The following table contains calculated density, maximum atomic spin moment and mean nearest-neighbour distance for 12 crystals of space group P6_3/mmc. The calculations used PBE as implemented in VASP. Values of the mean atomic mass were not calculated but follow from the composition stated in the formula.

\begin{tabular}{lrrrr}
\hline
crystal & density (g/cm³) & mean atomic mass (u) & max. spin moment of an atom (μB) & mean nearest-neighbour distance (Å) \\
\hline
CrSi & 3.83 & 40.0 & 1.976 & 2.328 \\
MnAgO2 & 6.35 & 48.7 & 3.688 & 2.055 \\
Mn3Ge & 8.19 & 59.4 & 1.626 & 2.515 \\
VHI & 4.18 & 59.6 & 2.576 & 2.113 \\
NaFeSn & 5.59 & 65.8 & 2.682 & 2.827 \\
Co3Mo & 9.86 & 68.2 & 0.387 & 2.495 \\
Fe3Sn & 8.53 & 71.6 & 2.338 & 2.537 \\
RbVBr3 & 3.87 & 75.2 & 2.616 & 2.872 \\
Ba2Mn2Sb2O & 5.46 & 92.0 & 4.142 & 2.573 \\
Fe2Re & 13.97 & 99.3 & 1.356 & 2.430 \\
EuAgAs & 7.78 & 111.6 & 6.594 & 2.849 \\
CsNiI3 & 4.79 & 114.5 & 1.241 & 3.035 \\
\hline
\end{tabular}

A larger mean nearest-neighbour distance tends to accompany a higher mean atomic mass, though not in every case. Contrary to this tendency, the mean atomic mass of NaFeSn (65.8 u) is lower than that of Fe2Re (99.3 u), even though the mean nearest-neighbour distance of NaFeSn (2.827 Å) is larger than that of Fe2Re (2.430 Å). RbVBr3 and EuAgAs differ little in mean nearest-neighbour distance, 2.872 Å compared with 2.849 Å, but considerably in mean atomic mass, 75.2 u compared with 111.6 u. The mean nearest-neighbour distance is largest for CsNiI3, at 3.035 Å, and smallest for MnAgO2, at 2.055 Å.